### Crystals that contain germanium: maximum zone-centre phonon frequency without LO shift, minimum optical phonon frequency, elastic constant C12 and Poisson's ratio

The table lists 11 crystals that contain germanium. For each crystal it gives the maximum zone-centre phonon frequency without LO shift, minimum optical phonon frequency, elastic constant C12 and Poisson's ratio. All values were calculated with PET-MAD-S 1.6 in UPET 0.3.1.

```
crystal,"max. phonon at Γ, no LO shift (cm⁻¹)",min. optical phonon at Γ (cm⁻¹),C12 (GPa),Poisson's ratio
GeSn2S3 (P-3m1),232.97,-96.3,29.65,0.261
Si4Ge5Sn (I-4m2),399.30,57.1,32.43,0.259
YCd2Ge2 (P-3m1),188.46,67.1,37.39,0.299
Si2GeSn2 (R3m),379.29,36.7,39.76,0.283
Si4GeSn (P3m1),482.97,59.7,45.42,0.260
GePb6C5 (R3),479.44,50.3,46.18,0.257
Si11Ge (P3m1),502.87,62.2,53.71,0.237
Zn2Ge (antifluorite),145.88,135.3,58.00,0.342
Ti4InGeC2 (P-6m2),606.56,77.8,70.70,0.207
Ge5SnN8 (I-4),849.44,116.7,152.70,0.285
NbRuGe (P-6m2),242.91,77.6,202.16,0.352
```

Crystals with a higher elastic constant C12 mostly have a higher minimum optical phonon frequency as well. This is a tendency, not a strict rule. GePb6C5 and YCd2Ge2 go against this tendency. GePb6C5 has the higher elastic constant C12, 46.18 GPa against 37.39 GPa. Yet its minimum optical phonon frequency is lower, 50.3 cm⁻¹ against 67.1 cm⁻¹. The highest elastic constant C12 belongs to NbRuGe, with 202.16 GPa. The lowest belongs to GeSn2S3, with 29.65 GPa.

Read each negative frequency in the table as an imaginary one. Imaginary frequencies indicate that this arrangement of atoms is not stable.